**Computed ionisation energy, minimum direct gap and electron affinity for films with (001) faces**

Below are 11 films with (001) faces, each with its ionisation energy, minimum direct gap and electron affinity as calculated with LDA in GPAW. The crystal structures come from a prior relaxation with PBEsol.

```
crystal,crystal structure,film,ionisation energy (eV),minimum direct gap (eV),electron affinity (eV)
ScTaO4(001),P2/c,10.2 Å,7.04,3.2,3.82
InS(001),Pnnm,5.9 Å,5.60,0.9,4.88
HfO2(001),rutile,9.6 Å,6.44,3.9,2.57
TiO2(001),–,"7 Å, Ti at the surface",6.01,1.6,4.49
MgWO4(001),P2/c,9.9 Å,7.48,3.3,4.36
MgZnO2(001),–,"12 Å, Zn at the surface",6.17,1.2,5.00
LiAlO2(001),P4_12_12,6.3 Å,6.66,3.8,2.84
ZrO2(001),–,"8 Å, O at the surface",7.46,3.8,3.70
PtI2(001),P2_1/c,10.0 Å,5.74,0.5,5.24
SiGeO4(001),P2_1,14.1 Å,8.08,2.9,5.18
PbTe(001),rock salt,9.7 Å,4.75,0.7,4.04
```

Of all entries, PtI2(001) reaches the largest electron affinity (5.24 eV), while HfO2(001) shows the smallest (2.57 eV). A larger electron affinity tends to go with a smaller minimum direct gap in this table. Counter to this tendency, the minimum direct gap of SiGeO4(001) (2.9 eV) is larger than that of PbTe(001) (0.7 eV), even though the electron affinity of SiGeO4(001) is larger (5.18 eV vs 4.04 eV).